The minimum direct gap and effective electron mass in this table come from r2SCAN calculations in VASP and cover 7 crystals that contain nitrogen. I used structures that had already been relaxed with r2SCAN+D3(BJ). The mean atomic mass is not a calculated result. It follows from the formula.

```json
[
  {"crystal": "AuC2N3", "structure": "Cmcm", "mean atomic mass (u)": 43.84, "minimum direct gap (eV)": 2.5, "electron mass (mₑ)": 0.275},
  {"crystal": "CuC2N3", "structure": "Cmcm", "mean atomic mass (u)": 21.60, "minimum direct gap (eV)": 2.5, "electron mass (mₑ)": 0.372},
  {"crystal": "SnH4N2F2", "structure": "C2/m", "mean atomic mass (u)": 20.97, "minimum direct gap (eV)": 3.9, "electron mass (mₑ)": 0.409},
  {"crystal": "B2PN", "structure": "Cmm2", "mean atomic mass (u)": 16.65, "minimum direct gap (eV)": 1.2, "electron mass (mₑ)": 0.416},
  {"crystal": "AgC2N3", "structure": "Cmcm", "mean atomic mass (u)": 28.99, "minimum direct gap (eV)": 3.4, "electron mass (mₑ)": 0.419},
  {"crystal": "GaB3N4", "structure": "Imm2", "mean atomic mass (u)": 19.77, "minimum direct gap (eV)": 2.6, "electron mass (mₑ)": 0.611},
  {"crystal": "ZrNCl", "structure": "R-3m", "mean atomic mass (u)": 46.89, "minimum direct gap (eV)": 2.5, "electron mass (mₑ)": 0.807}
]
```

Of all entries, ZrNCl has the largest effective electron mass, at 0.807 mₑ, and AuC2N3 has the smallest, at 0.275 mₑ. Knowing the effective electron mass of a crystal here tells you little about its minimum direct gap. Mean effective electron mass: 0.355 mₑ for the 3 crystals that contain carbon, 0.561 mₑ for all others.